# Table of electron affinity, minimum direct gap and ionisation energy for films that contain selenium

The electron affinity, minimum direct gap and ionisation energy of 7 films that contain selenium are collected here. Each value is the result of a calculation with PBE+D3(BJ) in GPAW. The structures were relaxed with a different method, r2SCAN, before these calculations.

| crystal | crystal structure | film | electron affinity (eV) | minimum direct gap (eV) | ionisation energy (eV) |
|---|---|---|---|---|---|
| Na4SeS(101) | P4/mmm | 7.7 Å | 1.746 | 2.24 | 3.99 |
| Zn2CdSeS2(11-20) | P3m1 | 3.9 Å | 3.571 | 2.43 | 6.00 |
| BeSe(110) | zinc blende | 20.1 Å | 1.659 | 4.21 | 5.85 |
| CdSe(10-10) | wurtzite | 11.4 Å | 4.491 | 1.22 | 5.71 |
| MgCdSe2(11-20) | R3m | 10.8 Å | 4.044 | 1.87 | 5.92 |
| MgSe(11-20) | wurtzite | 8.4 Å | 3.347 | 2.92 | 6.26 |
| TlCuSe2(110) | I-42d | 6.2 Å | 4.701 | 0.24 | 4.94 |

There is a broad trend in the table. A larger electron affinity tends to go with a smaller minimum direct gap, though not in every case. Compare Zn2CdSeS2(11-20) with Na4SeS(101). With 3.571 eV against 1.746 eV, Zn2CdSeS2(11-20) has the larger electron affinity. Its minimum direct gap, however, is larger, at 2.43 eV against 2.24 eV. At one end of the minimum direct gap column stands BeSe(110) with 4.21 eV. At the other end stands TlCuSe2(110) with 0.24 eV.